For 10 crystals that contain beryllium, the density, mean nearest-neighbour distance, formation energy and band gap listed in the table are results of calculations carried out with GPAW 26.7.0 at the PBE+D3(BJ) level.

```
crystal    structure  density (g/cm³)  mean nearest-neighbour distance (Å)  formation energy (eV/atom)  band gap (eV)
ZnBeO2          P3m1              4.7                                 1.73                     -1.9212           2.18
ZnBeS2          P3m1              3.4                                 2.15                     -0.9579           3.07
ZnBeSe2         P3m1              4.9                                 2.28                     -0.6626           2.28
BeCd2SeS2       P3m1              4.7                                 2.35                     -0.6080           1.00
ZnBeTeSe        P3m1              5.3                                 2.33                     -0.4954           1.45
BeHg2SeS2      I-4m2              6.9                                 2.38                     -0.4189           0.16
Be2PI            R3m              3.7                                 2.18                     -0.2702           1.17
Be2BiI          P3m1              5.8                                 2.46                      0.2544           0.00
BeSiTeC          R3m              4.6                                 2.02                      0.5966           0.00
BePbN2         P-6m2              7.1                                 1.99                      1.2383           0.00
```

Replacing one element by the next heavier member of its group, as in ZnBeO2 2.18 eV, ZnBeS2 3.07 eV, ZnBeSe2 2.28 eV, does not shift the band gap consistently in one direction. On the whole, the band gap and the formation energy move in opposite directions: where the band gap is larger, the formation energy is usually lower. One departure from the trend concerns ZnBeS2 and ZnBeO2. Although the band gap of ZnBeS2 is larger, at 3.07 eV compared with 2.18 eV, its formation energy is higher, -0.9579 eV/atom against -1.9212 eV/atom. For the 4 crystals that contain zinc, the mean band gap comes to 2.25 eV, and for the remaining crystals to 0.39 eV.